Ionisation energy, electron affinity and surface energy of films with (010) faces that contain nitrogen

This table holds 10 films with (010) faces that contain nitrogen. The ionisation energy, electron affinity and surface energy shown for each were calculated with PBE in Quantum ESPRESSO 7.5.

| crystal | crystal structure | film | ionisation energy (eV) | electron affinity (eV) | surface energy (J/m²) |
|---|---|---|---|---|---|
| Y2ScInN4(010) | Cm | 6.8 Å | 3.771 | 3.1 | 1.849 |
| Sc4AlInN6(010) | Cmmm | 6.7 Å | 3.702 | 2.7 | 0.967 |
| Al2GaInN4(010) | Cm | 6.5 Å | 5.604 | 4.0 | 1.631 |
| ScInN2(010) | C2/m | 6.5 Å | 4.349 | 4.0 | 1.848 |
| Sc3AlInN5(010) | Imm2 | 9.0 Å | 4.008 | 2.8 | 0.954 |
| YScN2(010) | C2/m | 6.7 Å | 3.065 | 2.1 | 2.036 |
| YScInN3(010) | Imm2 | 7.1 Å | 3.886 | 2.7 | 0.901 |
| ScAl2GaN4(010) | Cm | 4.9 Å | 4.808 | 3.1 | 1.686 |
| Sc2BiN3(010) | Immm | 7.2 Å | 3.516 | 3.0 | 0.631 |
| ZnSiN2(010) | Pna2_1 | 12.6 Å | 6.037 | 3.6 | 1.907 |

I see a tendency for electron affinity and ionisation energy to go up together, with some exceptions. Among the exceptions I count Sc2BiN3(010) and YScInN3(010). Here the crystal with the larger electron affinity, Sc2BiN3(010) (3.0 eV against 2.7 eV), has the lower ionisation energy (3.516 eV against 3.886 eV). The 3 crystals that contain yttrium have a mean electron affinity of 2.6 eV. For the others the mean is 3.3 eV.